The table gives net spin moment per atom and formation energy of 9 crystals that contain hafnium. These are calculated values, obtained with PBE in Quantum ESPRESSO. Mean atomic mass is included for reference. It is derived from the formula alone.

```
crystal              mean atomic mass (u)  net moment per atom (μB)  formation energy (eV/atom)
Hf3TaFe8 (P3m1)                      96.9                      1.02                     −0.2888
Hf2CoNi3Si4 (C222)                   70.4                      0.09                     −0.7358
HfTi2VSe8 (P2)                       79.7                      0.09                     −0.8497
ZrHf2Cr2N5 (I4/mmm)                  62.2                      0.54                     −1.1896
ZrHfNb2VN5 (Imm2)                    57.7                      0.10                     −1.2763
Hf2VWO8 (C2/m)                       60.0                      0.25                     −2.7363
HfTi2VO8 (P2)                        37.8                      0.08                     −2.9538
HfTi2NbO8 (Pmmm)                     41.3                      0.03                     −2.9800
ZrHf2VO8 (Pmm2)                      52.3                      0.08                     −3.0356
```

The net spin moment per atom of Hf3TaFe8 is the largest in the set (1.02 μB). The net spin moment per atom of HfTi2NbO8 is the smallest (0.03 μB). Crystals with a higher mean atomic mass mostly have a larger net spin moment per atom as well.

The trend fails for HfTi2VSe8 and Hf2VWO8. Of the two, HfTi2VSe8 has the higher mean atomic mass, at 79.7 u against 60.0 u. Yet its net spin moment per atom of 0.09 μB is smaller than the 0.25 μB of Hf2VWO8. For crystals that contain vanadium (5 of them), the average net spin moment per atom is 0.12 μB. For the others it is 0.42 μB.